### Calculated minimum direct gap, mean nearest-neighbour distance and ionisation energy of films with (11-20) faces that contain arsenic

Listed below are 7 films with (11-20) faces that contain arsenic together with their minimum direct gap, mean nearest-neighbour distance and ionisation energy. These values were obtained from PBE calculations in GPAW.

| crystal | crystal structure | film | minimum direct gap (eV) | mean nearest-neighbour distance (Å) | ionisation energy (eV) |
|---|---|---|---|---|---|
| PbAs2O6(11-20) | P-31m | 7.5 Å | 2.903 | 1.870 | 7.3 |
| Li2Zn2AsP(11-20) | R3m | 4.1 Å | 1.533 | 2.428 | 4.1 |
| AlInAsP(11-20) | R3m | 12.4 Å | 1.200 | 2.461 | 5.1 |
| GaAs(11-20) | wurtzite | 12.2 Å | 0.999 | 2.474 | 5.0 |
| GaIn2As3(11-20) | P3m1 | 6.4 Å | 0.835 | 2.574 | 4.9 |
| AlIn2As3(11-20) | P3m1 | 6.4 Å | 0.763 | 2.563 | 5.1 |
| AlIn2SbAs2(11-20) | P3m1 | 6.6 Å | 0.584 | 2.604 | 5.0 |

The minimum direct gap ranges from 0.584 eV for AlIn2SbAs2(11-20) to 2.903 eV for PbAs2O6(11-20). In general, crystals with a larger mean nearest-neighbour distance have a smaller minimum direct gap, although the relation is not strict. One exception is GaIn2As3(11-20), compared with AlIn2As3(11-20). Although the mean nearest-neighbour distance of GaIn2As3(11-20) is larger (2.574 Å against 2.563 Å), its minimum direct gap (0.835 eV) is larger than that of AlIn2As3(11-20) (0.763 eV). Separating the 4 crystals that contain indium from the rest gives mean minimum direct gaps of 0.845 eV and 1.812 eV, respectively.